Here are 14 point defects in crystals that contain barium. We calculated their change in volume per atom, maximum gap near the Fermi level and substitution energy with PBE, using the unnamed code.

| crystal | crystal structure | defect | change in volume (%) | max. gap near the Fermi level (eV) | substitution energy (eV) |
|---|---|---|---|---|---|
| BaIF | P4/nmm | Br-doped, cell of 24 atoms | −1.622 | 4.100 | −0.5 |
| Ba2SrHf3O9 | Cmmm | F-doped, cell of 30 atoms | 0.536 | 3.688 | 1.2 |
| Ba2ZrSnO6 | Fm-3m | N-doped, cell of 40 atoms | 0.561 | 2.988 | 5.3 |
| BaSb2O6 | P-31m | Sr-doped, cell of 54 atoms | −1.200 | 2.866 | 0.1 |
| Ba2SrZr2SnO9 | Cmmm | Cl-doped, cell of 30 atoms | 8.168 | 2.344 | 3.8 |
| BaTiO3 | Cmm2 | H-doped, +2.4% biaxial strain in the (110) plane, cell of 30 atoms | 0.317 | 2.268 | 4.2 |
| Ba3HfTi2O9 | Pmm2 | Sr-doped, cell of 30 atoms | −1.182 | 2.215 | 0.0 |
| BaZrO3 | I4/mcm | Sb-doped, cell of 30 atoms | 0.623 | 1.845 | 7.1 |
| Ba2ScTaO6 | P4/mmm | Cl-doped, cell of 40 atoms | 2.812 | 1.455 | 3.4 |
| Ba2NaCu2AgO4 | P-1 | Zn-doped, cell of 30 atoms | 2.450 | 1.321 | 0.5 |
| Ba2TiSnO6 | Pmm2 | Cl-doped, cell of 40 atoms | 4.059 | 1.271 | 3.0 |
| KBa2AsBr2 | P-6m2 | Sr-doped, cell of 24 atoms | −1.297 | 1.061 | 0.2 |
| KBa4Sb3O | Fmmm | Sr-doped, cell of 36 atoms | −0.724 | 1.032 | 0.1 |
| Ba3P4 | Fdd2 | La-doped, cell of 28 atoms | −2.139 | 0.429 | −0.1 |

The substitution energy doesn't tell you much about the maximum gap near the Fermi level here. They aren't related in any clear way. For the maximum gap near the Fermi level, the two ends are Br-doped BaIF at 4.100 eV and La-doped Ba3P4 at 0.429 eV. We treat neutral defects only. Atoms are exchanged with the pure elements when we compute the energies.